Calculated mean nearest-neighbour distance, net spin moment per atom and density of crystals that contain selenium

Listed below are 8 crystals that contain selenium with their mean nearest-neighbour distance, net spin moment per atom and density, as computed with PBE in GPAW.

```
crystal	structure	mean nearest-neighbour distance (Å)	net moment per atom (μB)	density (g/cm³)
FeH2SeO5	C2/c	1.50	0.44	3.47
MnSe	I-4m2	2.51	0.00	4.54
MgCr4Se8	R3m	2.53	0.78	5.16
FeCu2SnSe4	I-42m	2.46	0.47	5.42
MnSe2	Fd-3m	2.48	0.97	5.43
Mn5CdSe6	C2/m	2.67	1.90	5.85
Mn2TeSe	P-6m2	2.73	0.00	6.22
HfVSe4	P4/mmm	2.76	0.33	6.88
```

No clear relation between the net spin moment per atom and the mean nearest-neighbour distance is apparent in the table.